Distance to the site's neighbours and change in volume per atom for point defects in crystals that contain oxygen

Listed here are 15 point defects in crystals that contain oxygen with their distance to the site's neighbours and change in volume per atom. All values were calculated with SevenNet-0 in SevenNet.

| crystal | crystal structure | defect | mean distance to neighbours (Å) | change in volume (%) |
|---|---|---|---|---|
| Ba2CaOsO6 | Fm-3m | Rb-doped, cell of 40 atoms | 3.07 | 0.128 |
| Ba3Zr2O7 | I4/mmm | P-doped, cell of 24 atoms | 2.64 | 6.798 |
| Sc2ZnO4 | R3m | Ca-doped, cell of 28 atoms | 2.37 | 2.469 |
| GeO2 | P4_12_12 | Se-doped, cell of 24 atoms | 2.32 | 6.927 |
| ZnCdO2 | P3m1 | P-doped, cell of 32 atoms | 2.31 | 3.405 |
| AlBO3 | R-3c | Hg-doped, cell of 40 atoms | 2.27 | 6.508 |
| NbVIr2O8 | Pmmm | F-doped, cell of 24 atoms | 2.18 | 0.764 |
| SnO2 | Pa-3 | Te-doped, cell of 24 atoms | 2.17 | 1.770 |
| NbAlO4 | C2/m | 16.7% Sn | 2.08 | 0.965 |
| MnZn5O6 | P3m1 | 20% Ga | 2.00 | 2.196 |
| Ta2O5 | Cmmm | W-doped, cell of 28 atoms | 2.00 | 0.125 |
| MgZnO2 | Cm | 25% Ni | 2.00 | -0.433 |
| WO3 | P6/mmm | 11.1% Nb | 1.99 | 0.899 |
| Al6O | R-3m | N-doped, cell of 28 atoms | 1.79 | -0.120 |
| Ag2PdP2O7 | C2/c | N-doped, cell of 24 atoms | 1.61 | -2.595 |

Among these crystals, the largest distance to the site's neighbours belongs to Rb-doped Ba2CaOsO6, at 3.07 Å, and the smallest to N-doped Ag2PdP2O7, at 1.61 Å. Crystals with a larger change in volume per atom mostly have a larger distance to the site's neighbours as well. Compared with Rb-doped Ba2CaOsO6, Hg-doped AlBO3 has the larger change in volume per atom (6.508 % against 0.128 %), but its distance to the site's neighbours, 2.27 Å, is smaller than the 3.07 Å of Rb-doped Ba2CaOsO6. An exception of the same kind is MnZn5O6 with 20% Ga compared with F-doped NbVIr2O8. Here MnZn5O6 with 20% Ga has the larger change in volume per atom (2.196 % against 0.764 % for F-doped NbVIr2O8), and its distance to the site's neighbours is nevertheless smaller (2.00 Å against 2.18 Å).